The table lists the band gap and electronic permittivity of 8 crystals that contain actinium, calculated with PBEsol in the unnamed plane-wave code.

```json
[
  {"crystal": "AcCl3", "structure": "P6_3/m", "band gap (eV)": 4.9, "electronic relative permittivity": 3.5},
  {"crystal": "AcClO", "structure": "P4/nmm", "band gap (eV)": 4.2, "electronic relative permittivity": 4.2},
  {"crystal": "Ac4BrCl3O4", "structure": "I4mm", "band gap (eV)": 4.2, "electronic relative permittivity": 4.3},
  {"crystal": "Ac2BrClO2", "structure": "P4mm", "band gap (eV)": 4.1, "electronic relative permittivity": 4.4},
  {"crystal": "Ac4Br3ClO4", "structure": "I4mm", "band gap (eV)": 4.0, "electronic relative permittivity": 4.5},
  {"crystal": "AcBr3", "structure": "P6_3/m", "band gap (eV)": 4.0, "electronic relative permittivity": 4.1},
  {"crystal": "AcBrO", "structure": "P4/nmm", "band gap (eV)": 3.9, "electronic relative permittivity": 4.6},
  {"crystal": "Ac2PH2Br", "structure": "P-3m1", "band gap (eV)": 1.3, "electronic relative permittivity": 7.8}
]
```

Band gap and electronic permittivity mostly change in opposite directions, with larger band gaps going along with lower electronic permittivities. Compare Ac4BrCl3O4 and AcBr3. With 4.2 eV, the band gap of Ac4BrCl3O4 is larger than the 4.0 eV of AcBr3, yet its electronic permittivity, 4.3, is higher than 4.1. Ac2PH2Br and AcCl3 mark the two ends of the range in electronic permittivity, with 7.8 and 3.5. Splitting the table by whether the crystals contain chlorine gives a mean electronic permittivity of 4.2 for those 5 and 5.5 for the others.